**Calculated degree of spin polarisation near the Fermi level, mean nearest-neighbour distance, formation energy and maximum atomic spin moment for crystals that contain iron**

The values in the following table are degree of spin polarisation near the Fermi level, mean nearest-neighbour distance, formation energy and maximum atomic spin moment for 16 crystals that contain iron, all computed with revTPSS in VASP.

| crystal | structure | degree of spin polarisation (%) | mean nearest-neighbour distance (Å) | formation energy (eV/atom) | max. spin moment of an atom (μB) |
|---|---|---|---|---|---|
| Mn2FeSnC | P4/mmm | 0.2 | 2.079 | −0.10 | 1.31 |
| FeRe2SnC | P4/mmm | 22.9 | 2.163 | 0.25 | 1.42 |
| Fe3As | Pm-3n | 43.3 | 2.347 | −0.10 | 2.41 |
| GaFe2Co | F-43m | 37.9 | 2.444 | −0.21 | 2.52 |
| Fe2CoSi | F-43m | 68.5 | 2.399 | −0.46 | 2.63 |
| Fe2CoGe | F-43m | 30.9 | 2.443 | −0.26 | 2.64 |
| Fe2CoSn | F-43m | 25.9 | 2.552 | −0.08 | 2.70 |
| Fe2CoPb | F-43m | 43.4 | 2.599 | 0.32 | 2.73 |
| FeCo | CsCl type | 53.5 | 2.431 | −0.09 | 2.77 |
| FeNi | CsCl type | 78.8 | 2.435 | 0.09 | 2.79 |
| FePd | WC type | 70.1 | 2.645 | 0.04 | 2.87 |
| Fe3Co2Pt | P4/mmm | 55.4 | 2.464 | −0.10 | 2.87 |
| Fe3Co2Pd | P4/mmm | 56.1 | 2.461 | −0.05 | 2.89 |
| FePt | CsCl type | 79.2 | 2.614 | −0.05 | 3.01 |
| MnFeNiPt | P4mm | 43.4 | 2.528 | −0.14 | 3.55 |
| MnFeNiPd | P4mm | 53.0 | 2.523 | −0.06 | 3.62 |

MnFeNiPd has the largest maximum atomic spin moment here, at 3.62 μB, and Mn2FeSnC the smallest, at 1.31 μB. There is a tendency for mean nearest-neighbour distance and maximum atomic spin moment to go up together, with some exceptions. Compare Fe2CoPb and Fe3Co2Pd: mean nearest-neighbour distance 2.599 Å and 2.461 Å, maximum atomic spin moment 2.73 μB and 2.89 μB. Here the crystal with the larger mean nearest-neighbour distance has the smaller maximum atomic spin moment, against the trend. FePd likewise does not follow the pattern when set beside MnFeNiPd. With 2.645 Å against 2.523 Å, its mean nearest-neighbour distance is larger, while its maximum atomic spin moment is smaller: 2.87 μB for FePd and 3.62 μB for MnFeNiPd.